**Table of surface energy and mean nearest-neighbour distance for films that contain titanium**

The table lists the calculated surface energy and mean nearest-neighbour distance of 20 films that contain titanium, obtained with PET-MAD-S 1.6 in UPET.

```
crystal          crystal structure    film  surface energy (J/m²)  mean nearest-neighbour distance (Å)
TiS2(110)                   Pca2_1  12.7 Å                    0.3                                2.361
TiSnS4(110)                   Imma   5.1 Å                    0.4                                2.352
TiSe(001)                     Pnma   6.3 Å                    0.7                                2.568
Zr2HfTiO8(010)                Cmmm   6.8 Å                    0.8                                1.948
NaLaTi2O6(100)               I-42m   5.5 Å                    1.0                                1.943
ZrTiSn2(100)                Pmn2_1   4.2 Å                    1.2                                2.849
ZrTiO4(001)                   C2/m  19.4 Å                    1.3                                1.903
TiTaSi2Ge2(100)                 C2   4.2 Å                    1.5                                2.515
HfTiGe2(010)                  Amm2   7.6 Å                    1.5                                2.674
HfTi2(100)                    C2/m   4.8 Å                    1.8                                2.699
ZrTiSi2(100)                P2_1/m   5.1 Å                    1.9                                2.558
TiNbSi2(100)                  Immm   3.6 Å                    1.9                                2.570
TiNbSi4(110)                  F222   4.2 Å                    2.0                                2.460
TiNbRu2(110)               Heusler   8.8 Å                    2.4                                2.618
TiNiSi(110)           half-Heusler   5.9 Å                    2.5                                2.334
Zr2TiNbN4(010)                C2/m   7.9 Å                    2.7                                2.106
TiNbC(11-20)                  P3m1   6.1 Å                    3.2                                2.067
TiW2(100)                     Fmmm   6.3 Å                    3.4                                2.612
TiTa2C3(001)                  Immm  14.1 Å                    3.9                                2.162
Ti5C2N3(100)                  C2/m   8.7 Å                    4.4                                2.007
```

In the table, the highest surface energy belongs to Ti5C2N3(100) (4.4 J/m²) and the lowest surface energy to TiS2(110) (0.3 J/m²). For these crystals, mean nearest-neighbour distance and surface energy are not clearly related. For TiS2(110) and TiNiSi(110), the mean nearest-neighbour distance is almost the same (2.361 Å, 2.334 Å), while the surface energy differs clearly (0.3 J/m², 2.5 J/m²). The mean surface energy is 3.8 J/m² for the 3 crystals that contain carbon and 1.6 J/m² for the others.